**Crystals that contain sulfur: elastic constant C11, transverse speed of sound and maximum zone-centre phonon frequency without LO shift**

For 12 crystals that contain sulfur, the elastic constant C11, transverse speed of sound and maximum zone-centre phonon frequency without LO shift were calculated with PET-MAD-S 1.6 using UPET. The results are given in the table. Mean atomic masses were computed from the formula of each crystal and are not results of the calculations.

```
crystal       structure  C11 (GPa)  transverse speed of sound (km/s)  max. phonon at Γ, no LO shift (cm⁻¹)  mean atomic mass (u)
ScAl2GaS6            R3     155.62                               3.5                                 377.3                 36.10
BeAg2SnS4         I-42m      74.51                               2.2                                 560.2                 58.96
TaCu3S4           I-42m     100.25                               1.9                                 393.9                 62.48
HfBeAg2S4         I-42m      80.62                               1.6                                 488.1                 66.44
AgS         zinc blende      71.87                               1.2                                 216.6                 69.97
WS3           ReO3 type     242.21                               2.7                                 356.0                 70.00
GeSnSeS          P4/mmm      92.83                               2.3                                  99.3                 75.59
Zn5Hg3SeS7         P3m1      92.25                               2.0                                 331.4                 77.00
Cd2SeS             R-3m     115.38                               2.2                                 226.6                 83.96
Ta2CS          P6_3/mmc     303.85                               2.9                                 666.3                101.49
Re3MoTe4S4          R3m     123.81                               2.0                                 391.4                107.77
Cd6Te5S           P-4m2      63.00                               1.6                                 233.3                112.04
```

With 3.5 km/s, the transverse speed of sound of ScAl2GaS6 is the highest in the set. With 1.2 km/s, that of AgS is the lowest. For most pairs of crystals in the table, the one with the higher elastic constant C11 also has the higher transverse speed of sound. One deviation concerns TaCu3S4 and BeAg2SnS4: with 100.25 GPa against 74.51 GPa, TaCu3S4 has the higher elastic constant C11, yet its transverse speed of sound, 1.9 km/s, is lower than the 2.2 km/s of BeAg2SnS4. The same deviation occurs for Re3MoTe4S4 relative to GeSnSeS. The higher elastic constant C11 belongs to Re3MoTe4S4 (123.81 GPa vs. 92.83 GPa), but its transverse speed of sound is lower (2.0 km/s vs. 2.3 km/s). Averaged over the 3 crystals that contain silver, the transverse speed of sound is 1.7 km/s, while the other crystals give a mean of 2.3 km/s.